For this exercise we calculated the density, minimum optical phonon frequency and density of states near the Fermi level of 11 crystals of two elements with HSE12s, using the unnamed plane-wave code, and collected the results in the table. The mean atomic mass in the table is not a result of the calculations. It follows from the formula alone.

| crystal | density (g/cm³) | mean atomic mass (u) | min. optical phonon at Γ (cm⁻¹) | DOS within 0.2 eV of the Fermi level (states/eV per atom) |
|---|---|---|---|---|
| Ta3In (P4/mmm) | 14.606 | 164.4 | 114 | 0.433 |
| TiIr3 (Cu3Au type) | 18.525 | 156.1 | 136 | 0.485 |
| RuSe2 (rutile) | 7.268 | 86.3 | -56 | 0.399 |
| Zr2Ni (I4/mcm) | 7.295 | 80.4 | 127 | 0.673 |
| WSi2 (I4/mmm) | 9.998 | 80.0 | 266 | 0.052 |
| RuS2 (rutile) | 5.428 | 55.1 | -38 | 0.296 |
| Zn2Si (antifluorite) | 5.066 | 52.9 | 138 | 0.167 |
| MoP2 (Cmc2_1) | 6.104 | 52.6 | 227 | 0.118 |
| Ti2Ni (I4/mcm) | 5.875 | 51.5 | 126 | 0.759 |
| RuO2 (rutile) | 7.301 | 44.4 | 208 | 0.128 |
| Ti2N (I4_1/amd) | 4.951 | 36.6 | 232 | 0.287 |

No crystal in the table exceeds WSi2 in minimum optical phonon frequency (266 cm⁻¹), and none falls below RuSe2 (-56 cm⁻¹). Compare the density of states near the Fermi level with the minimum optical phonon frequency: where the first is higher, the second is usually lower. The tendency does not hold for TiIr3 and RuS2. The density of states near the Fermi level of TiIr3 is higher, 0.485 states/eV per atom against 0.296 states/eV per atom, but its minimum optical phonon frequency, 136 cm⁻¹, is higher than that of RuS2, -38 cm⁻¹. One more exception: the density of states near the Fermi level is higher for Zr2Ni (0.673 states/eV per atom) than for RuSe2 (0.399 states/eV per atom), but the minimum optical phonon frequency of Zr2Ni, 127 cm⁻¹, is higher than the -56 cm⁻¹ found for RuSe2. In the series RuO2 208 cm⁻¹, RuS2 -38 cm⁻¹, RuSe2 -56 cm⁻¹, one element moves down its group of the periodic table, and the minimum optical phonon frequency falls at each step.

In the table of phonon frequencies, a negative value stands for an imaginary frequency. Whenever one appears, the structure is not stable in this form.